### A table of minimum optical phonon frequency and formation energy for crystals of space group P-4m2

For 8 crystals of space group P-4m2 the table gives minimum optical phonon frequency and formation energy, each value calculated at the SevenNet-0 level with SevenNet.

```
crystal	min. optical phonon at Γ (cm⁻¹)	formation energy (eV/atom)
Ba3Ca3AlBiO2	-73.9	-1.3912
La2Ti3AuSi4	60.3	-0.7401
HfSiSe4	40.0	-0.5398
NbAlO4	-92.0	-2.5457
GaBP2	167.6	-0.2561
Th2BiPTe2	30.3	-1.0084
TaCo3Rh3W	71.5	-0.2563
Th2AsPTe2	-63.6	-1.1986
```

Of all the crystals here, the formation energy is highest for GaBP2 (−0.2561 eV/atom) and lowest for NbAlO4 (−2.5457 eV/atom). The formation energy and the minimum optical phonon frequency go the same way on the whole, in that the higher the one, the higher the other, as a rule rather than without fail. The tendency does not hold for every pair. HfSiSe4 has the higher formation energy (−0.5398 eV/atom against −0.7401 eV/atom for La2Ti3AuSi4), yet its minimum optical phonon frequency of 40.0 cm⁻¹ is lower than that of La2Ti3AuSi4, at 60.3 cm⁻¹.

The phonon frequencies here follow a convention worth spelling out: a negative value marks an imaginary frequency, and an imaginary frequency says the structure can't stay stable in this form. Calculations like these can't show whether every one of these crystals can be made, and some are known only on paper.